**Calculated maximum shift of a host atom and outward shift of the neighbours: aluminium vacancies**

9 aluminium vacancies, maximum shift of a host atom and outward shift of the neighbours. All values calculated with PBEsol in VASP 6.6.1.

```
crystal      crystal structure                                                       defect  max. shift of a host atom (Å)  mean outward shift of neighbours (Å)
AlGaIn2Sb4                  Pm                                 Al vacancy, cell of 31 atoms                           0.51                                 -0.40
Al3SbAs2                  P3m1                   Al vacancy (site 3 of 6), cell of 47 atoms                           0.65                                 -0.25
Al2Ga2AsP3                 R3m          Al vacancy (next to 3 As and 1 P), cell of 31 atoms                           0.25                                 -0.22
Al4Ga2As3P3                 Pm                   Al vacancy (site 2 of 4), cell of 23 atoms                           0.28                                 -0.18
TaAl10Cu                   R-3  Al vacancy (next to 10 Al, 1 Cu and 1 Ta), cell of 35 atoms                           0.25                                 -0.06
AlP                       Pa-3                                 Al vacancy, cell of 31 atoms                           0.51                                  0.04
Sc2Al2InN5                R-3m                                 Al vacancy, cell of 39 atoms                           0.14                                  0.12
Al3GaO6                     Cm                   Al vacancy (site 3 of 3), cell of 29 atoms                           0.41                                  0.23
Al4Ga2PN5                 P3m1                   Al vacancy (site 3 of 4), cell of 35 atoms                           0.58                                  0.36
```

The Al vacancy in Al3SbAs2 has the largest maximum shift of a host atom in the table (0.65 Å), the Al vacancy in Sc2Al2InN5 the smallest (0.14 Å). Outward shift of the neighbours and maximum shift of a host atom show no clear relation in this table.